**Crystals that contain chlorine: net spin moments per atom**

r2SCAN calculations in VASP gave the net spin moments per atom listed here for 8 crystals that contain chlorine. The crystal structures were relaxed beforehand with PBE+D3(BJ). Mean atomic mass comes from the formula, not from the calculations.

| crystal | mean atomic mass (u) | net moment per atom (μB) |
|---|---|---|
| Ti2I2BrCl3 (Pm) | 67.0 | 0.0 |
| Ti2I3Cl3 (Pm) | 72.8 | 0.0 |
| ZnCuCl4 (P-4m2) | 45.1 | 0.2 |
| CrWAs2Cl2 (P-6m2) | 76.1 | 0.2 |
| PrBiSe2Cl2 (P4mm) | 96.5 | 0.3 |
| VInP2Cl2 (Pm) | 49.8 | 0.3 |
| MnPbI2Cl2 (P2/m) | 97.8 | 0.8 |
| MgMnPCl (R3m) | 36.4 | 1.2 |

Sorting by net spin moment per atom gives no clear order in mean atomic mass.